The following table gives elastic constant C12 and elastic constant C13 for 7 crystals of space group R-3m. These are calculated values, obtained with the unnamed code at the PBEsol level.

```
crystal     C12 (GPa)  C13 (GPa)
LiInTe2            25         21
SnPb6S7            31         46
Sc2Ni3S2           75         76
ThGa2C            103         43
Mg2GaIn3O8        107         93
Si3Ge3N8          137         92
V3Mo2             176        193
```

The elastic constant C12 ranges from 25 GPa for LiInTe2 to 176 GPa for V3Mo2. The data suggest that the elastic constant C12 is generally higher for crystals with a higher elastic constant C13. Compare SnPb6S7 with ThGa2C: elastic constant C13 46 GPa against 43 GPa, elastic constant C12 31 GPa against 103 GPa. Here the higher elastic constant C13 comes with a lower elastic constant C12, contrary to the tendency.